# Crystals that contain phosphorus: effective electron mass, band gap and effective hole mass

Listed below are the effective electron mass, band gap and effective hole mass of 8 crystals that contain phosphorus, as calculated with PBE+D3 in SIESTA. The geometries come from an earlier relaxation with PBE.

| crystal | structure | electron mass (mₑ) | band gap (eV) | hole mass (mₑ) |
|---|---|---|---|---|
| Ga3In4P7 | R3m | 0.1 | 0.61 | 0.15 |
| Ga10SbAsP8 | Pm | 0.1 | 0.40 | 0.19 |
| AlIn5P6 | P31m | 0.1 | 0.98 | 0.20 |
| AlGa4P5 | I-4 | 0.3 | 1.67 | 0.23 |
| Al5As4P | R3m | 0.3 | 1.47 | 0.26 |
| Al3As2P | P3m1 | 0.3 | 1.44 | 0.27 |
| InB2P3 | R3 | 0.4 | 0.53 | 0.35 |
| Al5InP6 | P31m | 0.3 | 1.87 | 0.40 |

Sorting by effective hole mass brings out a trend: the effective electron mass is mostly larger where the effective hole mass is larger, even if not in every case. One exception is Al5InP6: its effective hole mass is larger than that of InB2P3 (0.40 mₑ against 0.35 mₑ), yet its effective electron mass is smaller, at 0.3 mₑ against 0.4 mₑ. The largest effective hole mass in the table belongs to Al5InP6, at 0.40 mₑ, and the smallest to Ga3In4P7, at 0.15 mₑ.

Compared with measurements, band gaps from PBE+D3 are usually too small.